Table of longitudinal speed of sound, density and minimum optical phonon frequency for crystals that contain vanadium

This table holds calculated values, not measured ones: the longitudinal speed of sound, density and minimum optical phonon frequency of 11 crystals that contain vanadium, obtained with PET-MAD-S 1.6 in UPET. I did not calculate the mean atomic mass. It comes directly from the chemical formula.

| crystal | longitudinal speed of sound (km/s) | mean atomic mass (u) | density (g/cm³) | min. optical phonon at Γ (cm⁻¹) |
|---|---|---|---|---|
| TaVSe5 (P-1) | 3.97 | 90 | 6.74 | 41.0 |
| Ta2VC3 (Immm) | 6.23 | 75 | 11.91 | 95.3 |
| VWSi3Ge (Cm) | 6.88 | 65 | 8.13 | 173.1 |
| NbVP2 (Imm2) | 7.45 | 51 | 5.83 | 196.5 |
| HfTi2VN4 (Pmm2) | 7.92 | 48 | 8.09 | 188.2 |
| V5Si (Cmmm) | 6.63 | 47 | 5.95 | 158.1 |
| V4C (Pm-3m) | 6.17 | 43 | 5.80 | 188.6 |
| NbVCO (P3m1) | 7.19 | 43 | 7.08 | 156.3 |
| NbVCN (P-6m2) | 7.50 | 42 | 6.02 | 192.6 |
| Li2NbVO6 (R3) | 6.32 | 25 | 4.22 | 172.5 |
| Mg2VBO6 (R3) | 8.07 | 21 | 3.61 | 211.7 |

I find the highest longitudinal speed of sound for Mg2VBO6, 8.07 km/s, and the lowest for TaVSe5, 3.97 km/s. On the whole, the minimum optical phonon frequency is higher where the longitudinal speed of sound is higher, though not in every case.

The tendency does not hold for NbVCO and V4C. The longitudinal speed of sound of NbVCO is 7.19 km/s and that of V4C is 6.17 km/s, but the minimum optical phonon frequency of NbVCO, 156.3 cm⁻¹, is lower than the 188.6 cm⁻¹ of V4C. A similar longitudinal speed of sound does not guarantee a similar minimum optical phonon frequency. Ta2VC3 has 6.23 km/s and V4C has 6.17 km/s, but their minimum optical phonon frequencies are 95.3 cm⁻¹ and 188.6 cm⁻¹.